### Point defects in crystals that contain magnesium: calculated gap between filled and empty levels, maximum shift of a host atom and outward shift of the neighbours

The following values of gap between filled and empty levels, maximum shift of a host atom and outward shift of the neighbours for 9 point defects in crystals that contain magnesium are calculated, not measured. The calculations used PBEsol as implemented in the unnamed code.

```
crystal     crystal structure                                                                   defect  gap between filled and empty levels (eV)  max. shift of a host atom (Å)  mean outward shift of neighbours (Å)
MgPbTeSe                  R3m                                      Te-on-Pb antisite, cell of 28 atoms                                       0.4                            0.4                                  0.03
Mg2SeS                   C2/m  Se vacancy, −2.4% biaxial strain in the (11-20) plane, cell of 71 atoms                                       1.0                            0.2                                 -0.16
MgSiN2                 Pna2_1                                N vacancy (site 1 of 2), cell of 31 atoms                                       0.3                            0.2                                  0.02
Mg14Ge5O24               Pbam                               Mg vacancy (site 6 of 6), cell of 85 atoms                                       0.0                            0.2                                  0.13
MgTiO3                      –                               Mg-on-Ti antisite, sheet, cell of 30 atoms                                       0.1                            0.3                                  0.10
MgS                    P6_3mc                                S vacancy (site 2 of 4), cell of 47 atoms                                       2.0                            0.3                                 -0.22
Mg6NiO8                 Fm-3m                                O vacancy (5-fold site), cell of 59 atoms                                       0.1                            0.2                                  0.07
MgCdI4                      –               I vacancy (next to 1 Cd and 2 Mg), sheet, cell of 35 atoms                                       0.0                            0.4                                  0.35
MgPb5Se4S2                P-1                              Pb vacancy (next to 6 Se), cell of 35 atoms                                       0.0                            0.2                                  0.11
```

On the whole, the gap between filled and empty levels tends to be smaller where the outward shift of the neighbours is larger. The tendency does not hold for the Te-on-Pb antisite in MgPbTeSe and the N vacancy in MgSiN2. Although the Te-on-Pb antisite in MgPbTeSe has a larger outward shift of the neighbours (0.03 Å, against 0.02 Å for the N vacancy in MgSiN2), its gap between filled and empty levels of 0.4 eV is larger than the 0.3 eV of the N vacancy in MgSiN2.